# Density of states near the Fermi level, mean nearest-neighbour distance and work function for a set of films that contain lutetium

The table lists the density of states near the Fermi level, mean nearest-neighbour distance and work function of 10 films that contain lutetium. All values were calculated with r2SCAN in the unnamed code.

| crystal | crystal structure | film | DOS within 0.2 eV of the Fermi level (states/eV per atom) | mean nearest-neighbour distance (Å) | work function (eV) |
|---|---|---|---|---|---|
| LuRuB4(010) | Pbam | 17.1 Å | 0.214 | 1.95 | 4.494 |
| LaLu(11-20) | – | 11 Å, La at the surface | 1.667 | 3.41 | 2.752 |
| LuZrS2(001) | – | 11 Å, Zr at the surface | 0.507 | 2.64 | 3.219 |
| CaLa2Lu3(11-20) | – | 11 Å, Ca at the surface | 1.378 | 3.39 | 2.782 |
| La2Lu3Sc(11-20) | – | 11 Å, Sc at the surface | 1.741 | 3.42 | 3.248 |
| Ba2LuCu3O6(101) | P4/mmm | 3.6 Å | 1.067 | 1.99 | 3.863 |
| LuS(001) | – | 11 Å, Lu at the surface | 0.426 | 2.66 | 2.559 |
| Th3LuSi2Ge2(010) | – | 12 Å, Lu at the surface | 0.710 | 2.85 | 3.691 |
| LuNi2Ge2(100) | I4/mmm | 6.0 Å | 0.588 | 2.41 | 4.425 |
| LuRu2Si2(100) | I4/mmm | 4.2 Å | 0.951 | 2.46 | 4.471 |

Crystals with a larger mean nearest-neighbour distance tend to have a smaller work function. An exception is La2Lu3Sc(11-20). Its mean nearest-neighbour distance of 3.42 Å is larger than the 2.66 Å of LuS(001). Its work function of 3.248 eV is larger than the 2.559 eV of LuS(001). LuRuB4(010) has the largest work function, 4.494 eV. LuS(001) has the smallest work function, 2.559 eV.